Results for crystals of space group P-4m2 that contain phosphorus: volume per atom and density

For 13 crystals of space group P-4m2 that contain phosphorus, the volume per atom and density were calculated with LDA in GPAW. The results are given in the following table. It should be kept in mind that the mean atomic mass follows from the composition and was not calculated.

| crystal | volume per atom (Å³) | density (g/cm³) | mean atomic mass (u) |
|---|---|---|---|
| AlBP2 | 15.41 | 2.686 | 25 |
| Al3BP2N2 | 12.61 | 2.991 | 23 |
| Al2SbP | 23.91 | 3.588 | 52 |
| AlGa3P4 | 20.08 | 3.722 | 45 |
| GaBP2 | 15.37 | 3.849 | 36 |
| AlGaAsP | 21.18 | 3.971 | 51 |
| AlGa2InP4 | 21.15 | 3.975 | 51 |
| B2AsP | 12.28 | 4.309 | 32 |
| Ga3InP4 | 21.14 | 4.397 | 56 |
| InBP2 | 17.09 | 4.557 | 47 |
| BSbP2 | 17.31 | 4.665 | 49 |
| B2SbP | 14.08 | 5.141 | 44 |
| In2PN | 19.36 | 5.889 | 69 |

The data indicate that volume per atom and mean atomic mass tend to increase together. A larger volume per atom is mostly accompanied by a higher mean atomic mass. This does not hold for AlGaAsP and In2PN. The volume per atom is 21.18 Å³ for AlGaAsP and 19.36 Å³ for In2PN, whereas the mean atomic mass is 51 u for AlGaAsP and 69 u for In2PN, so that the mean atomic mass of AlGaAsP is lower. Substituting one element by its heavier group neighbours does not change the volume per atom monotonically (AlBP2 15.41 Å³, GaBP2 15.37 Å³, InBP2 17.09 Å³). The largest volume per atom in the table belongs to Al2SbP (23.91 Å³). The smallest belongs to B2AsP (12.28 Å³).